Crystals that contain carbon: formation energy, maximum zone-centre phonon frequency without LO shift, density and mean nearest-neighbour distance

Below are 11 crystals that contain carbon. For each, the table gives formation energy, maximum zone-centre phonon frequency without LO shift, density and mean nearest-neighbour distance, calculated with PET-OMAD-S in UPET 0.3.1.

| crystal | formation energy (eV/atom) | max. phonon at Γ, no LO shift (cm⁻¹) | density (g/cm³) | mean nearest-neighbour distance (Å) |
|---|---|---|---|---|
| Ti2VC3 (Immm) | -0.82 | 674.78 | 5.3 | 2.102 |
| HfMo2CN2 (P3m1) | -0.63 | 667.58 | 10.8 | 2.158 |
| Sr2AgCBr (P4/mmm) | -0.43 | 655.94 | 5.1 | 2.590 |
| Sc2H2C (I-4m2) | -0.22 | 1592.92 | 2.0 | 2.022 |
| TaMo3C4 (Cmmm) | -0.11 | 708.67 | 10.3 | 2.177 |
| WMoC (I-4m2) | -0.05 | 741.81 | 13.2 | 2.065 |
| ZrSi3Ge3C (Pmm2) | 0.07 | 697.40 | 4.3 | 2.179 |
| In2CS (R3m) | 0.26 | 523.64 | 5.5 | 2.275 |
| Ge7C (Pmn2_1) | 0.30 | 545.10 | 5.5 | 2.231 |
| AuC6 (P6/mmm) | 0.42 | 1571.06 | 5.1 | 1.658 |
| GePb4C5 (R3m) | 1.11 | 1428.11 | 9.4 | 2.036 |

Mean nearest-neighbour distance and maximum zone-centre phonon frequency without LO shift tend to move in opposite directions. Where the mean nearest-neighbour distance is larger, the maximum zone-centre phonon frequency without LO shift is mostly lower. Take TaMo3C4 and Ti2VC3. TaMo3C4 has the larger mean nearest-neighbour distance, 2.177 Å against 2.102 Å. But its maximum zone-centre phonon frequency without LO shift is higher, 708.67 cm⁻¹ against 674.78 cm⁻¹. Look also at ZrSi3Ge3C and HfMo2CN2. With 2.179 Å, ZrSi3Ge3C has the larger mean nearest-neighbour distance of the two, while HfMo2CN2 has 2.158 Å. In maximum zone-centre phonon frequency without LO shift, though, ZrSi3Ge3C comes out higher, with 697.40 cm⁻¹ against 667.58 cm⁻¹ for HfMo2CN2. Compare the two ends. Sr2AgCBr shows the largest mean nearest-neighbour distance, 2.590 Å. AuC6 shows the smallest mean nearest-neighbour distance, 1.658 Å.